Crystals that contain tellurium: calculated density and volume per atom

For 17 crystals that contain tellurium, the table shows the density and volume per atom. These were obtained from LDA calculations in VASP 6.6.1. The mean atomic mass follows directly from the formula. No calculation is needed for it.

| crystal | structure | mean atomic mass (u) | density (g/cm³) | volume per atom (Å³) |
|---|---|---|---|---|
| TeH | rock salt | 64 | 7.39 | 14.5 |
| CdTe | wurtzite | 120 | 6.07 | 32.8 |
| SrTe | rock salt | 108 | 5.12 | 34.9 |
| LaTe | CsCl type | 133 | 7.80 | 28.4 |
| HgTe | Cmcm | 164 | 10.06 | 27.1 |
| SnTe | CsCl type | 123 | 7.70 | 26.6 |
| KTeO3 | cubic perovskite | 43 | 5.42 | 13.2 |
| AsTe | P6_3/mmc | 101 | 5.58 | 30.1 |
| GeSb4Te7 | P-3m1 | 121 | 6.75 | 29.8 |
| Bi2Te3 | R-3m | 160 | 8.12 | 32.7 |
| PdTe2 | CdI2 type | 121 | 8.56 | 23.4 |
| Tl2Te | antifluorite | 179 | 8.15 | 36.4 |
| HgTe | I-4m2 | 164 | 10.51 | 25.9 |
| CdTe | rock salt | 120 | 7.59 | 26.2 |
| TiTe | rock salt | 88 | 6.94 | 21.0 |
| HfTe3 | P2_1/m | 140 | 8.60 | 27.1 |
| InTe | rock salt | 121 | 7.09 | 28.4 |

- The density ranges from 5.12 g/cm³ for SrTe to 10.51 g/cm³ for HgTe (I-4m2).
- Crystals with a higher density mostly have a higher mean atomic mass as well. There are exceptions.
- Compare TeH with CdTe (wurtzite). The density is higher for TeH (7.39 g/cm³) than for CdTe (wurtzite) (6.07 g/cm³). Still, the mean atomic mass of TeH is lower, at 64 u against 120 u.
- The atoms of CdTe (wurtzite) occupy more space than those of TeH, at 32.8 Å³ against 14.5 Å³ per atom. This outweighs their greater mass. So CdTe (wurtzite) is the less dense crystal.